The table lists 8 crystals of space group Cm with their net spin moment per atom and mean nearest-neighbour distance. All values were calculated with PBE in the unnamed code.

| crystal | net moment per atom (μB) | mean nearest-neighbour distance (Å) |
|---|---|---|
| Li2TiCoO4 | 0.375 | 1.99 |
| Mn2PF | 0.000 | 2.15 |
| Fe2CoNi2 | 1.637 | 2.48 |
| AlFe3Co | 1.628 | 2.46 |
| Zn5CuO6 | 0.083 | 1.99 |
| Al3Cu4PtRu4 | 0.059 | 2.43 |
| Nb3Co3Ni5 | 0.035 | 2.56 |
| CrW2N3 | 0.340 | 2.11 |

Do not look for a pattern between mean nearest-neighbour distance and net spin moment per atom here. The table shows none. The largest net spin moment per atom belongs to Fe2CoNi2, with 1.637 μB. The smallest net spin moment per atom belongs to Mn2PF, with 0.000 μB. 4 crystals in the table contain cobalt. Their mean net spin moment per atom is 0.919 μB. The rest average 0.121 μB.